The following table contains the density, density of states near the Fermi level and mean nearest-neighbour distance of 8 crystals that contain tungsten. These values were obtained by calculation with HSEsol, run in the unnamed plane-wave code. Unlike the other columns, the mean atomic mass was taken from the formula rather than calculated.

```
crystal   structure  mean atomic mass (u)  density (g/cm³)  DOS within 0.2 eV of the Fermi level (states/eV per atom)  mean nearest-neighbour distance (Å)
HfTaWC3        Imm2                  96.6            14.67                                                      0.271                               2.2027
Nb4WC2N3      P-6m2                  62.2             9.79                                                      0.290                               2.1956
CoW            Pmma                 121.4            16.26                                                      0.610                               2.5413
TiW2CN2          Cm                  75.9            12.95                                                      0.046                               2.1318
TaW2CN2          Cm                  98.1            16.03                                                      0.258                               2.1640
W6Si2Ge       P-62m                 136.9            15.66                                                      0.354                               2.5498
NbW2CN2          Cm                  83.4            13.65                                                      0.256                               2.1559
WMoN           Imma                  97.9            13.84                                                      0.384                               2.0941
```

The density and the mean atomic mass generally rose together: a higher density mostly went with a higher mean atomic mass. This tendency did not hold for HfTaWC3 and WMoN. Although HfTaWC3 had the higher density (14.67 g/cm³ against 13.84 g/cm³), its mean atomic mass of 96.6 u was lower than the 97.9 u of WMoN. Despite its heavier atoms, WMoN had a lower density than HfTaWC3. This followed entirely from the space they occupied: the volume per atom was 11.746 Å³ for WMoN and 10.931 Å³ for HfTaWC3. The density ranged from 9.79 g/cm³ for Nb4WC2N3 to 16.26 g/cm³ for CoW. Splitting the table gave a mean density of 13.25 g/cm³ for the 5 crystals that contain nitrogen and of 15.53 g/cm³ for the others.